The distance to the site's neighbours and maximum gap near the Fermi level of point defects in crystals that contain indium

The 6 point defects in crystals that contain indium in the table below are compared by their distance to the site's neighbours and maximum gap near the Fermi level, which were computed with SIESTA 5.4.2 at the LDA level.

```
crystal     crystal structure                      defect  mean distance to neighbours (Å)  max. gap near the Fermi level (eV)
InSe                      R3m                    12.5% Au                           2.5759                                 0.2
InAs              zinc blende  Mo-doped, cell of 32 atoms                           2.4250                                 0.2
Ga3In4AsP6                 Cm                      25% Pb                           2.6981                                 0.3
In2S3                    R-3c                    12.5% Cd                           2.6456                                 0.5
GaIn3P4                 P-43m                    6.25% Te                           2.7971                                 0.7
GaInP2                  P-4m2                    12.5% Si                           2.2921                                 1.0
```

The distance to the site's neighbours does not follow the maximum gap near the Fermi level in any obvious pattern across this set of crystals. If the table is split into the 3 crystals that contain gallium and the others, the mean maximum gap near the Fermi level is 0.7 eV for the first group and 0.3 eV for the second.